**Films that contain titanium, mean nearest-neighbour distance and surface energy**

Table of mean nearest-neighbour distance and surface energy for 18 films that contain titanium. The calculations were done in UPET 0.3.1 with PET-OMAD-S.

| crystal | crystal structure | film | mean nearest-neighbour distance (Å) | surface energy (J/m²) |
|---|---|---|---|---|
| Ti2Mo3(100) | C2/m | 12.7 Å | 2.59 | 2.276 |
| TiCu2(001) | Cmcm | 6.5 Å | 2.53 | 1.697 |
| TiSiGe(001) | C2/c | 10.8 Å | 2.53 | 1.798 |
| ZrTiSi2(010) | Pmn2_1 | 13.4 Å | 2.51 | 2.447 |
| TiPdSi2(010) | P2_1/m | 3.5 Å | 2.47 | 1.476 |
| TiVSi4(010) | Amm2 | 5.2 Å | 2.46 | 2.098 |
| TiPtSi(110) | half-Heusler | 8.3 Å | 2.46 | 2.187 |
| ZrTi2N2O(110) | I4mm | 8.7 Å | 2.09 | 1.044 |
| TiC(0001) | P6_3/mmc | 17.2 Å | 2.07 | 1.920 |
| TiNbC(11-20) | P3m1 | 4.6 Å | 2.04 | 2.906 |
| ZrTiN2(11-20) | R-3m | 6.3 Å | 2.03 | 2.870 |
| Ti2C(11-20) | R-3m | 6.1 Å | 2.03 | 2.912 |
| ZrTi3N4(010) | C2/m | 6.1 Å | 2.01 | 2.957 |
| Ti2VCN2(10-10) | P-3m1 | 7.8 Å | 1.96 | 3.082 |
| HfTi2Si3C6(010) | Cm | 9.7 Å | 1.91 | 1.863 |
| TiWO4(100) | Cmmm | 10.0 Å | 1.90 | 1.327 |
| Ti3AlN4(11-20) | P3m1 | 4.8 Å | 1.88 | 1.801 |
| TiGeO4(010) | Cmmm | 16.3 Å | 1.88 | 1.051 |

We see no clear connection between surface energy and mean nearest-neighbour distance for these crystals. The surface energy of TiSiGe(001) (1.798 J/m²) is almost that of Ti3AlN4(11-20) (1.801 J/m²), while the mean nearest-neighbour distance is 2.53 Å for TiSiGe(001) and 1.88 Å for Ti3AlN4(11-20).